Effective electron mass and minimum direct gap of crystals that contain oxygen

In this example, 9 crystals that contain oxygen are compared. Their effective electron mass and minimum direct gap were calculated with MS2, using VASP. For the relaxation of the crystal structures, which was done before these calculations, PBEsol had been used. Some of the crystals considered here exist only on paper, and calculations of this kind cannot show whether all of them can be made.

| crystal | structure | electron mass (mₑ) | minimum direct gap (eV) |
|---|---|---|---|
| MgAg2SiO4 | I-4 | 0.3 | 1.053 |
| Mg2HfTiO6 | P4/mmm | 0.3 | 1.363 |
| NbPb2BiO6 | Pmm2 | 0.6 | 1.732 |
| ScAlBi2O6 | R3 | 1.1 | 1.868 |
| Ba2HfTiO6 | P4/mmm | 0.6 | 2.773 |
| SnSiO4 | C2 | 0.6 | 3.379 |
| BaHf2PbO6 | P4/mmm | 0.8 | 3.752 |
| Hf3TiO8 | P-43m | 2.2 | 3.898 |
| Mg4Ta2O9 | P-3c1 | 1.2 | 4.495 |

The minimum direct gap ranges from 1.053 eV for MgAg2SiO4 to 4.495 eV for Mg4Ta2O9. It can be seen that effective electron mass and minimum direct gap mostly rise together: the crystals with a larger effective electron mass usually have a larger minimum direct gap. An exception to this tendency is formed by ScAlBi2O6 and SnSiO4. The effective electron mass of ScAlBi2O6 is larger (1.1 mₑ against 0.6 mₑ), yet its minimum direct gap (1.868 eV) is smaller than that of SnSiO4 (3.379 eV).